### Sodium-doped crystals that contain oxygen: distance to the site's neighbours and change in volume per atom

The following values of the distance to the site's neighbours and change in volume per atom refer to 10 sodium-doped crystals that contain oxygen and were obtained from MACE-MPA-0 calculations performed with MACE 0.3.16.

```
crystal    crystal structure                      defect  mean distance to neighbours (Å)  change in volume (%)
KCaCO3F                P-6m2  Na-doped, cell of 28 atoms                           2.8034                  −2.1
Sr2TiNbO6               I4/m  Na-doped, cell of 30 atoms                           2.8534                  −0.9
LiNbO3                   R-3  Na-doped, cell of 40 atoms                           2.3404                   1.9
CaSc2O4                 Cmcm  Na-doped, cell of 42 atoms                           2.4864                   0.2
Mg5ZnO6                 Amm2  Na-doped, cell of 48 atoms                           2.2290                   0.9
K2TaNbO6               Fm-3m  Na-doped, cell of 30 atoms                           2.8385                  −0.6
Ba2TaGaO6              Fm-3m  Na-doped, cell of 40 atoms                           2.8735                  −1.1
MgO2                    Pa-3  Na-doped, cell of 48 atoms                           2.3260                   1.5
MgGeO3                   R-3  Na-doped, cell of 40 atoms                           2.2594                   1.6
MgCu2O3                 Pmmn  Na-doped, cell of 48 atoms                           2.3299                   1.3
```

At the upper end of the distance to the site's neighbours values stands Na-doped Ba2TaGaO6, with 2.8735 Å. At the lower end stands Na-doped Mg5ZnO6, with 2.2290 Å. Crystals with a larger change in volume per atom tend, on the whole, to have a smaller distance to the site's neighbours.

Na-doped LiNbO3 and Na-doped Mg5ZnO6 illustrate that the relation is not strict: Na-doped LiNbO3 has the larger change in volume per atom of the two (1.9 % against 0.9 %), yet the larger distance to the site's neighbours (2.3404 Å against 2.2290 Å). Averaged over the 4 crystals that contain magnesium, the distance to the site's neighbours is 2.2861 Å. For the others it is 2.6993 Å.